Here are the defect formation energy and maximum shift of a host atom for 11 point defects in crystals that contain rubidium. All values were calculated with MACE-MPA-0, using MACE 0.3.16.

| crystal | crystal structure | defect | defect formation energy (eV) | max. shift of a host atom (Å) |
|---|---|---|---|---|
| RbLuSe2 | R-3m | Lu vacancy, cell of 27 atoms | 6.756 | 0.22 |
| RbNbO3 | Amm2 | O vacancy (next to 1 Nb), cell of 29 atoms | 4.369 | 0.46 |
| Rb3AuO2 | R-3c | O vacancy, cell of 23 atoms | 3.296 | 1.36 |
| RbLaAu4O8 | I-4 | Au interstitial, cell of 29 atoms | 2.954 | 0.87 |
| CsRbGa2S4 | C2 | Rb vacancy, cell of 31 atoms | 2.366 | 0.44 |
| Cs2RbI3 | I4/mmm | Cs vacancy, cell of 29 atoms | 2.334 | 0.18 |
| RbHf2GaO6 | P4/mmm | O vacancy (4-fold site), cell of 29 atoms | 2.179 | 0.89 |
| Rb2SnO2 | P2_12_12_1 | Rb vacancy (4-fold site), cell of 39 atoms | 1.464 | 1.00 |
| RbH | rock salt | Rb vacancy, cell of 31 atoms | 0.739 | 0.16 |
| Rb | hcp | Rb interstitial, cell of 37 atoms | 0.576 | 0.67 |
| Cs2Rb2BrCl3 | Pmm2 | Li interstitial, +0.8% biaxial strain in the (100) plane, cell of 33 atoms | 0.253 | 0.91 |

Knowing the defect formation energy of one of these crystals doesn't tell you much about its maximum shift of a host atom. Taking the 5 crystals that contain oxygen on their own, their maximum shift of a host atom averages 0.92 Å, against 0.43 Å for the rest. Of all the crystals here, the O vacancy in Rb3AuO2 has the largest maximum shift of a host atom (1.36 Å), while the Rb vacancy in RbH has the smallest (0.16 Å).

These are neutral defects, and the energies count atoms as exchanged with the pure elements.